# Calculated band gap, volume per atom and Young's modulus for crystals of two elements

Entries: 10 crystals of two elements. For each, band gap, volume per atom and Young's modulus as calculated with PBE+rVV10L (VASP).

| crystal | structure | band gap (eV) | volume per atom (Å³) | Young's modulus (GPa) |
|---|---|---|---|---|
| AlN | rock salt | 4.44 | 8.4 | 511.30 |
| MgI2 | CdI2 type | 3.49 | 35.0 | 20.89 |
| GaN | zinc blende | 1.56 | 11.7 | 257.99 |
| CdS | wurtzite | 1.07 | 25.6 | 44.00 |
| SnC | wurtzite | 0.80 | 16.4 | 209.44 |
| SnC | zinc blende | 0.61 | 16.4 | 205.23 |
| CdSe | wurtzite | 0.51 | 29.3 | 37.19 |
| TaCu | P4/mmm | 0.00 | 15.0 | 152.03 |
| InN | rock salt | 0.00 | 12.9 | 243.27 |
| InAs | zinc blende | 0.00 | 29.2 | 63.80 |

AlN has the highest Young's modulus in the table, 511.30 GPa. MgI2 has the lowest, 20.89 GPa. Crystals with a higher Young's modulus mostly have a smaller volume per atom. SnC (wurtzite) vs TaCu: the Young's modulus of SnC (wurtzite) is higher (209.44 GPa vs 152.03 GPa), its volume per atom larger (16.4 Å³ vs 15.0 Å³). Contrary to the trend. The 3 crystals that contain nitrogen average 337.52 GPa in Young's modulus. The others average 104.65 GPa.